Calculations with r2SCAN+D3(BJ) in VASP 6.6.1 give the refractive index at 589 nm and mean nearest-neighbour distance of the 11 crystals that contain tellurium listed in the table below.

```
crystal      structure  refractive index at 589 nm  mean nearest-neighbour distance (Å)
Te2C              Cmce                         3.1                                 1.91
SiTe2        CdI2 type                         3.5                                 2.71
Si2Sb2TeS5          P1                         4.1                                 2.28
Ga3SbTe4Se2         Pm                         4.1                                 2.61
Sc3SbTe4Se2         Pm                         4.4                                 2.79
SiSbTe2S            P1                         4.4                                 2.42
Si2Sb2Te3S3         P1                         4.5                                 2.38
SiSbTe3            R-3                         4.6                                 2.59
SbAs3Te4Se2         Pm                         5.8                                 2.81
Bi3SbTe4Se2         Pm                         6.1                                 3.01
Bi2TeSe2          R-3m                         6.1                                 2.94
```

Crystals with a higher refractive index at 589 nm tend to have a larger mean nearest-neighbour distance as well, though the rule is not without exceptions. Si2Sb2Te3S3 is an exception: its refractive index at 589 nm is higher than that of SiTe2 (4.5 against 3.5), yet its mean nearest-neighbour distance is smaller, 2.38 Å against 2.71 Å.

It should be kept in mind that such calculations say nothing about whether each of these crystals can actually be made. Some of them exist only on paper.